**Table of minimum direct gaps for crystals of space group P2_1/c**

Calculated quantities: minimum direct gaps. Set: 8 crystals of space group P2_1/c. Method: HSE06. Program: VASP. Prior to these calculations, all structures were relaxed with PBE. Mean atomic mass is listed for reference. It is determined by the formula and not by the calculations.

| crystal | mean atomic mass (u) | minimum direct gap (eV) |
|---|---|---|
| Na3ScCl6 | 32.66 | 5.7 |
| ZrO2 | 41.07 | 5.3 |
| La2MgTiO6 | 44.60 | 4.8 |
| ScTaO4 | 48.32 | 5.2 |
| HfO2 | 70.16 | 5.6 |
| BaPSe3 | 81.04 | 3.1 |
| K3GaTe3 | 81.40 | 2.6 |
| CsBi | 170.94 | 0.7 |

The largest value of minimum direct gap is found for Na3ScCl6, the smallest for CsBi. The two values are 5.7 eV and 0.7 eV. A higher mean atomic mass is mostly accompanied by a smaller minimum direct gap. Compare HfO2 (mean atomic mass 70.16 u, minimum direct gap 5.6 eV) with La2MgTiO6 (mean atomic mass 44.60 u, minimum direct gap 4.8 eV). Here the crystal with the higher mean atomic mass has the larger minimum direct gap. For the subset of 4 crystals that contain oxygen, the average minimum direct gap is 5.2 eV. The complementary subset averages 3.0 eV.